### Young's modulus, Debye temperature and volume per atom for a set of crystals of space group Pm

For each of 9 crystals of space group Pm, the table gives Young's modulus, Debye temperature and volume per atom. Values are results of MACE-MPA-0 calculations carried out with MACE.

```
crystal       Young's modulus (GPa)  elastic Debye temperature (K)  volume per atom (Å³)
Bi2Sb2Te3Se3                   18.4                         106.88                 32.30
Ga4Te2SeS                      36.3                         187.21                 28.92
Cu3AgPt2                      148.4                         280.05                 14.32
Sc4GaInN6                     270.5                         653.67                 11.41
Ti2Ta2CN                      237.8                         420.72                 13.16
HfTi2IrSi4                    145.3                         354.63                 14.96
Ti7PdSi8                      169.2                         506.24                 14.74
AlGaB4N6                      380.1                        1019.34                  7.57
Cd8Te3Se2S3                    37.5                         175.21                 30.87
```

- At the upper end of the volume per atom range is Bi2Sb2Te3Se3 with 32.30 Å³. At the lower end is AlGaB4N6 with 7.57 Å³.
- The volume per atom and the Young's modulus broadly move in opposite directions: a larger volume per atom usually comes with a lower Young's modulus.
- The tendency does not hold for Ti7PdSi8 compared with Cu3AgPt2. With a larger volume per atom (14.74 Å³, against 14.32 Å³ for Cu3AgPt2), Ti7PdSi8 has a higher Young's modulus, 169.2 GPa against 148.4 GPa.
- Averaged over the 3 crystals that contain selenium, the volume per atom is 30.70 Å³, against 12.69 Å³ for the remaining crystals.